# Boron vacancies in crystals that contain boron: defect formation energy and maximum shift of a host atom

The table below lists the defect formation energy and maximum shift of a host atom of 15 boron vacancies in crystals that contain boron, calculated with MACE-MPA-0 in MACE.

```
crystal   crystal structure                                                                defect  defect formation energy (eV)  max. shift of a host atom (Å)
Al2B3N5                  C2                             B vacancy (site 2 of 2), cell of 29 atoms                         5.286                            0.2
Ta3B4                  Immm                             B vacancy (9-fold site), cell of 34 atoms                         1.872                            0.1
BaTiB2O6                R-3                                           B vacancy, cell of 29 atoms                         9.228                            0.3
NbBO4              I4_1/amd                                           B vacancy, cell of 35 atoms                         8.543                            0.1
BP              zinc blende                                           B vacancy, cell of 31 atoms                         2.340                            0.1
W2B                  I4/mcm                                           B vacancy, cell of 23 atoms                         1.049                            0.1
LaPbB12              P4/mmm                             B vacancy (site 2 of 3), cell of 27 atoms                         2.590                            0.1
AlB2PN2                Imm2                             B vacancy (next to 4 N), cell of 29 atoms                         0.745                            0.4
LiBC               P6_3/mmc                                           B vacancy, cell of 53 atoms                         4.398                            0.2
NdB6                  Pm-3m                                           B vacancy, cell of 27 atoms                         2.494                            0.0
B6P5N                    Cm                             B vacancy (site 2 of 4), cell of 35 atoms                         2.104                            0.4
TiMn2B6                R-3m                                           B vacancy, cell of 35 atoms                         0.929                            0.1
MgB2                 P6/mmm                                           B vacancy, cell of 23 atoms                         2.055                            0.2
Fe3CoB2                Fmm2  B vacancy, +1.6% biaxial strain in the (010) plane, cell of 23 atoms                         1.638                            0.0
BPO4                    I-4                                           B vacancy, cell of 29 atoms                        11.053                            0.2
```

No clear link between the maximum shift of a host atom and the defect formation energy shows up in these results. The 3 crystals that contain oxygen have a mean defect formation energy of 9.608 eV, the others one of 2.292 eV. The defect energies are for neutral defects and for atoms exchanged with the pure elements.